The table below lists the elastic constant C44, bulk modulus and elastic constant C13 of 16 crystals of three elements, calculated with MACE-MPA-0 in MACE.

\begin{tabular}{lrrrr}
\hline
crystal & structure & C44 (GPa) & bulk modulus (GPa) & C13 (GPa) \\
\hline
TaNbO4 & P-42\_1m & 69.2 & 249.4 & 209 \\
Ta3Pt5W2 & P4/mmm & 160.3 & 291.8 & 204 \\
Hf5CN4 & R-3m & 161.0 & 273.6 & 182 \\
ZnNi3Ru2 & P4/mmm & 134.4 & 211.3 & 170 \\
Ta2Co3Si4 & P-3m1 & 73.0 & 180.3 & 146 \\
Co2RhRu & R-3m & 113.1 & 230.7 & 115 \\
MoSiGe & P4mm & 133.3 & 190.9 & 101 \\
GaIn4N5 & R-3m & 88.3 & 177.1 & 100 \\
ZnCd4O5 & I4/mmm & 45.2 & 126.0 & 98 \\
Ru4Si3Sn & R3 & 87.3 & 163.5 & 85 \\
Al3As2P & P3m1 & 33.1 & 87.6 & 54 \\
In5SbAs4 & I-4m2 & 28.2 & 48.9 & 42 \\
GaIn6As7 & R3 & 18.8 & 53.4 & 32 \\
GaIn4As5 & R3m & 19.0 & 52.7 & 32 \\
Eu2ZnAl3 & R-3m & 45.4 & 51.6 & 22 \\
Rb5Sr2As3 & I4/mmm & 8.4 & 17.0 & 9 \\
\hline
\end{tabular}

The highest bulk modulus in the table is found for Ta3Pt5W2 (291.8 GPa), and the lowest bulk modulus for Rb5Sr2As3 (17.0 GPa). A higher bulk modulus mostly goes together with a higher elastic constant C13 in this table. An exception is found for GaIn6As7 and In5SbAs4: GaIn6As7 has the higher bulk modulus of the two (53.4 GPa against 48.9 GPa), yet its elastic constant C13 is lower (32 GPa against 42 GPa). The 5 crystals that contain arsenic have a mean bulk modulus of 51.9 GPa. For the remaining crystals it is 195.1 GPa.